Calculated volume per atom, net spin moment per atom and formation energy for crystals of two elements

VASP was used with PBEsol to calculate volume per atom, net spin moment per atom and formation energy. The calculations cover 9 crystals of two elements. The table below gives the results. The mean atomic mass is fixed by the composition. The calculations play no part in it.

```
crystal  structure  mean atomic mass (u)  volume per atom (Å³)  net moment per atom (μB)  formation energy (eV/atom)
Co6Ir        P-3m1                  78.0                 11.13                       1.4                        0.07
EuH2          Pnma                  51.3                 12.38                       2.3                       -0.66
Co3Ni     P6_3/mmc                  58.9                 10.33                       1.4                       -0.02
MnFe2        P-3m1                  55.5                 10.68                       1.6                        0.06
Ni3Pt         R-3m                  92.8                 11.88                       0.6                        0.04
FeSb2         Pa-3                  99.8                 20.36                       0.5                        0.13
Co2W        I4/mmm                 100.6                 11.95                       0.7                        0.12
AlNi3     P6_3/mmc                  50.8                 10.91                       0.1                       -0.44
MnO           R-3m                  35.5                 10.40                       0.0                       -1.29
```

Sorting by formation energy gives a rough picture of the mean atomic mass. Crystals with a higher formation energy mostly also have a higher mean atomic mass. Co6Ir and Ni3Pt are an example of an exception. Although the formation energy of Co6Ir is higher, at 0.07 eV/atom against 0.04 eV/atom, its mean atomic mass is lower, at 78.0 u against 92.8 u.